## A table of bulk modulus, Young's modulus and volume per atom for crystals that contain gallium

Each row of the table below is one of 19 crystals that contain gallium. The columns give the bulk modulus, Young's modulus and volume per atom, which we calculated with r2SCAN in the unnamed plane-wave code.

| crystal | structure | bulk modulus (GPa) | Young's modulus (GPa) | volume per atom (Å³) |
|---|---|---|---|---|
| Al2GaInSb4 | P-4m2 | 52.01 | 75 | 30.653 |
| AlGa3Bi3P | Pmm2 | 50.86 | 73 | 28.726 |
| AlGa2In3As6 | C222 | 64.80 | 91 | 25.512 |
| GaIn3P4 | Amm2 | 71.66 | 97 | 24.340 |
| Ga6Sb2AsP3 | C2 | 70.82 | 114 | 23.313 |
| Ga2CdS4 | I-4 | 43.45 | 59 | 22.852 |
| GaCdCuS3 | Cm | 72.55 | 73 | 20.662 |
| Ga2InAs2N | P3m1 | 76.94 | 42 | 20.555 |
| Ga2Au | antifluorite | 86.12 | 52 | 19.011 |
| Ga2Ru | P4/mmm | 145.98 | 189 | 16.720 |
| TaGa3 | I4/mmm | 142.32 | 225 | 15.554 |
| GaRh5P | P4/mmm | 237.10 | 234 | 13.930 |
| NbGaPb2O6 | Amm2 | 122.36 | 110 | 12.872 |
| Ga6PN5 | P31m | 167.70 | 246 | 12.608 |
| Ga3InN4 | P-43m | 179.23 | 236 | 12.349 |
| ScAlGa2N4 | P-42m | 182.65 | 212 | 11.864 |
| YGa2N3 | P-3m1 | 199.52 | 224 | 11.112 |
| GaInO3 | R3c | 186.24 | 213 | 10.991 |
| Sc3GaN4 | R-3m | 217.67 | 324 | 10.868 |

The volume per atom and the bulk modulus tended to move in opposite directions. Crystals whose volume per atom was larger mostly had a bulk modulus that was lower. Not all crystals followed this. Compared with ScAlGa2N4, GaRh5P had a larger volume per atom, 13.930 Å³ against 11.864 Å³, and still a higher bulk modulus, 237.10 GPa against 182.65 GPa. Looking down the bulk modulus column, we found the largest value for GaRh5P (237.10 GPa) and the smallest for Ga2CdS4 (43.45 GPa).